## On the effective electron mass, minimum optical phonon frequency and elastic constant C44 of crystals that contain magnesium

For 8 crystals that contain magnesium we list here the effective electron mass, minimum optical phonon frequency and elastic constant C44, which were obtained from calculations with PBE, carried out in VASP.

```
crystal     structure  electron mass (mₑ)  min. optical phonon at Γ (cm⁻¹)  C44 (GPa)
MgZn2SeS2       I-4m2                 0.2                             65.0       34.6
MgZn2O3          P3m1                 0.2                             80.1       36.3
MgZn2Te2Se       P3m1                 0.1                             39.8       16.2
Mg4Te3S         P-4m2                 0.2                             45.9       18.6
Mg2ZnCdS4       I-42m                 0.2                             76.3       30.9
Mg2ZnCdS4        P3m1                 0.2                             38.0       17.5
MgHfAs2         I-42d                 0.9                             59.4       15.4
SrMg2P2         P-3m1                 0.4                            123.4       44.6
```

- Among these crystals the elastic constant C44 is highest for SrMg2P2, at 44.6 GPa, and lowest for MgHfAs2, at 15.4 GPa.
- Comparing the elastic constant C44 with the minimum optical phonon frequency, one finds that the two mostly rise together, a higher elastic constant C44 going with a higher minimum optical phonon frequency in most of the table.
- The tendency does not hold everywhere. Compared with MgHfAs2, Mg2ZnCdS4 (P3m1) has the higher elastic constant C44 (17.5 GPa against 15.4 GPa) but a minimum optical phonon frequency that is lower, 38.0 cm⁻¹ against 59.4 cm⁻¹.

A calculation of this kind cannot decide whether a crystal can be made, and some of the crystals here exist only on paper.